Computed longitudinal speed of sound, bulk modulus, band gap and isotopically pure lattice thermal conductivity at 300 K of crystals of three elements

Calculated values of longitudinal speed of sound, bulk modulus, band gap and isotopically pure lattice thermal conductivity at 300 K follow for 12 crystals of three elements. Method: PBEsol. Program: VASP 6.6.1.

```
crystal      structure  longitudinal speed of sound (km/s)  bulk modulus (GPa)  band gap (eV)  lattice thermal conductivity at 300 K, single isotopes (W/(m K))
ZnAl2O4         spinel                               8.616               202.8          3.966                                                              29.9
Ca6GeO8          Fm-3m                               7.700               113.3          2.715                                                               8.5
MgSnN2            R-3m                               7.275               169.7          1.901                                                              17.3
Be2SeS           I-42d                               6.950                87.6          2.607                                                              74.8
AgBO2            I-42d                               6.839               208.4          1.208                                                               7.8
KLaO2             R-3m                               5.055                71.5          3.749                                                               4.8
CaHgF4          P4/nmm                               4.529                94.4          1.980                                                               2.2
ScNiBi    half-Heusler                               4.518               100.9          0.172                                                              11.5
ZnAl2Se4           I-4                               4.190                42.7          2.201                                                               7.8
LiZnSb    half-Heusler                               4.093                47.5          0.758                                                               5.0
KYTe2             R-3m                               3.428                30.1          1.129                                                               2.9
RbInTe2         I4/mcm                               2.450                17.9          1.021                                                               1.1
```

The isotopically pure lattice thermal conductivity at 300 K of Be2SeS is the highest in the set (74.8 W/(m K)). The isotopically pure lattice thermal conductivity at 300 K of RbInTe2 is the lowest (1.1 W/(m K)). Sorting by isotopically pure lattice thermal conductivity at 300 K roughly sorts by longitudinal speed of sound too. A higher isotopically pure lattice thermal conductivity at 300 K mostly means a higher longitudinal speed of sound. The trend fails for LiZnSb and CaHgF4. Of the two, LiZnSb has the higher isotopically pure lattice thermal conductivity at 300 K, at 5.0 W/(m K) against 2.2 W/(m K). Yet its longitudinal speed of sound of 4.093 km/s is lower than the 4.529 km/s of CaHgF4.